Numerical results for crystals of space group P6_3/mmc: formation energy and volume per atom

The table lists the calculated formation energy and volume per atom of 8 crystals of space group P6_3/mmc. All values were obtained with PBEsol in GPAW.

| crystal | formation energy (eV/atom) | volume per atom (Å³) |
|---|---|---|
| Nb2CS | −0.959 | 13.32 |
| KLiTe2 | −0.650 | 33.76 |
| Zr3Al3C5 | −0.603 | 12.02 |
| Ti2TaCrC2 | −0.460 | 12.19 |
| Sc2In | −0.438 | 22.17 |
| K5AuP2 | −0.379 | 31.54 |
| SrMg2 | −0.101 | 30.41 |
| ScNb2 | 0.283 | 18.67 |

The volume per atom is largest for KLiTe2, at 33.76 Å³, and smallest for Zr3Al3C5, at 12.02 Å³. The volume per atom and the formation energy appear unrelated in these data. Averaged over the 3 crystals that contain carbon, the volume per atom is 12.51 Å³. For the remaining crystals it is 27.31 Å³.